For 10 crystals that contain yttrium, the minimum direct gaps were calculated with PW91 in VASP and are given in the table. All structures had been relaxed with PBE before the values were calculated. Unlike the other values, the mean atomic mass is obtained from the formula alone.

| crystal | minimum direct gap (eV) | mean atomic mass (u) |
|---|---|---|
| YAlO3 (R-3c) | 5.09 | 32.78 |
| YAlO3 (Imma) | 4.40 | 32.78 |
| YAlO3 (I4/mcm) | 3.71 | 32.78 |
| YAlO3 (cubic perovskite) | 3.45 | 32.78 |
| LuYAl2O6 (P4/mmm) | 3.21 | 41.38 |
| Y2TaAsO8 (Cm) | 3.17 | 46.81 |
| LuYO3 (I4/mcm) | 2.71 | 62.37 |
| LuYSc2O6 (P4/mmm) | 2.50 | 44.98 |
| YAl2InO6 (R32) | 2.24 | 35.37 |
| CsYSO (Pmm2) | 1.50 | 67.47 |

Where the mean atomic mass is higher, the minimum direct gap is usually smaller. This does not hold for Y2TaAsO8 and YAl2InO6. The mean atomic mass of Y2TaAsO8 is higher, 46.81 u against 35.37 u, while its minimum direct gap is larger, 3.17 eV against 2.24 eV.

The largest minimum direct gap in the table is found for YAlO3 (R-3c) (5.09 eV), the smallest for CsYSO (1.50 eV). Crystals that contain aluminium, 6 in number, have a mean minimum direct gap of 3.68 eV. For the others the mean is 2.47 eV.